Formation energy and Young's modulus of crystals that contain selenium

For 10 crystals that contain selenium, r2SCAN calculations in GPAW yield the formation energy and Young's modulus shown in the table.

```
crystal      structure  formation energy (eV/atom)  Young's modulus (GPa)
SnSe         rock salt                      −0.407                  80.84
Cd4Te2SeS           Pm                      −0.640                  41.12
Cd2TeSe            R3m                      −0.641                  40.43
Cd4TeSeS2         Amm2                      −0.707                  43.20
In2CdSe4           I-4                      −0.737                  40.32
Cd2SeS          Pmn2_1                      −0.784                  44.51
Cd4SeS3           Amm2                      −0.797                  46.04
CaSn3Se4         Pm-3m                      −0.885                  75.95
YSe        zinc blende                      −1.614                  25.68
LaSe         rock salt                      −2.257                  88.56
```

LaSe has the highest Young's modulus in the table, at 88.56 GPa, and YSe the lowest, at 25.68 GPa. The formation energy gives no useful indication of the Young's modulus here. Averaged over the 6 crystals that contain cadmium, the Young's modulus is 42.60 GPa. The other crystals average 67.76 GPa.